# Formation energy, density of states near the Fermi level and band gap of crystals of space group I-42m that contain selenium

Table below has 8 crystals of space group I-42m that contain selenium. Columns: formation energy, density of states near the Fermi level and band gap. All values calculated with PBEsol in VASP.

| crystal | formation energy (eV/atom) | DOS within 0.2 eV of the Fermi level (states/eV per atom) | band gap (eV) |
|---|---|---|---|
| ZnCu2PbSe4 | -0.29 | 0.3 | 0.00 |
| GaCu2AgSe4 | -0.25 | 0.6 | 0.00 |
| Cu3SbSe4 | -0.16 | 0.3 | 0.00 |
| Al3GaSe4 | -0.37 | 0.1 | 0.00 |
| MnCu2SnSe4 | -0.27 | 0.2 | 0.00 |
| BeAg2SnSe4 | -0.31 | 0.1 | 0.00 |
| CoCu2GeSe4 | -0.17 | 0.6 | 0.00 |
| FeCu2SnSe4 | -0.21 | 0.5 | 0.00 |

Formation energy and density of states near the Fermi level tend to rise together here. There are exceptions. Cu3SbSe4 and GaCu2AgSe4 go against this. Formation energy: -0.16 eV/atom for Cu3SbSe4, -0.25 eV/atom for GaCu2AgSe4. Density of states near the Fermi level: 0.3 states/eV per atom for Cu3SbSe4, 0.6 states/eV per atom for GaCu2AgSe4. So Cu3SbSe4 has the higher formation energy but the lower density of states near the Fermi level. The formation energy of Cu3SbSe4 is the highest here, -0.16 eV/atom. That of Al3GaSe4 is the lowest, -0.37 eV/atom. Band gaps here come from PBEsol. They are usually smaller than measured values.